Calculations with PBEsol in VASP provide the elastic constant C12, elastic constant C33 and density of the 10 crystals that contain tungsten gathered in the table below.

| crystal | structure | C12 (GPa) | C33 (GPa) | density (g/cm³) |
|---|---|---|---|---|
| ScInW2O8 | P-3m1 | 44.78 | 40.24 | 5.1 |
| Ba2CaWO6 | I4/m | 85.06 | 241.36 | 6.8 |
| TaWMoP3 | P3m1 | 137.99 | 485.92 | 10.5 |
| Ti2TaWN2 | P4mm | 187.75 | 288.79 | 11.2 |
| WN2 | P-6m2 | 194.45 | 1017.71 | 12.4 |
| NbWC | P4/nmm | 190.40 | 551.88 | 12.4 |
| NbW2Mo | P4mm | 177.90 | 473.29 | 14.4 |
| Ta2WN3 | P-62m | 285.95 | 653.44 | 14.7 |
| TiW2 | I4/mmm | 165.99 | 342.95 | 14.7 |
| WN | NiAs type | 281.13 | 527.68 | 16.5 |

The elastic constant C33 and the elastic constant C12 tend to go together: where the elastic constant C33 is higher, the elastic constant C12 is mostly higher as well. Compare TaWMoP3 and Ti2TaWN2. Although the elastic constant C33 of TaWMoP3 is higher (485.92 GPa against 288.79 GPa), its elastic constant C12 (137.99 GPa) is lower than the 187.75 GPa of Ti2TaWN2.